Each row holds one of 14 crystals of space group R-3m, with its degree of spin polarisation near the Fermi level, formation energy and net spin moment per atom as calculated by PBEsol in VASP.

```
crystal     degree of spin polarisation (%)  formation energy (eV/atom)  net moment per atom (μB)
Fe6CoPt                                40.5                      -0.024                     2.256
MnCo3                                  40.7                       0.115                     1.952
Ga2Fe4Co                               20.4                      -0.161                     1.230
Fe2Co4AgSi                              0.3                      -0.077                     1.188
FeCo2Ni4                               67.5                       0.005                     1.173
In2Fe3                                 48.2                       0.106                     1.169
Co3Ag2                                 66.3                       0.265                     1.002
CoNi3                                  73.5                      -0.004                     0.853
Fe2PI                                  40.8                      -0.107                     0.481
RbKCo2O3                               22.5                      -0.949                     0.382
Hf2FePt3                               61.7                      -0.739                     0.309
TiAl3Co3W                              27.9                      -0.201                     0.126
CeMg4Ag2Pt                             57.7                      -0.224                     0.125
Co3Sn2Se2                              30.4                      -0.280                     0.121
```

The table's highest formation energy belongs to Co3Ag2 (0.265 eV/atom), its lowest to RbKCo2O3 (-0.949 eV/atom). A larger net spin moment per atom generally goes with a higher formation energy in this table. Fe6CoPt breaks the pattern relative to Co3Ag2. Its net spin moment per atom is larger (2.256 μB against 1.002 μB), while its formation energy is lower (-0.024 eV/atom against 0.265 eV/atom).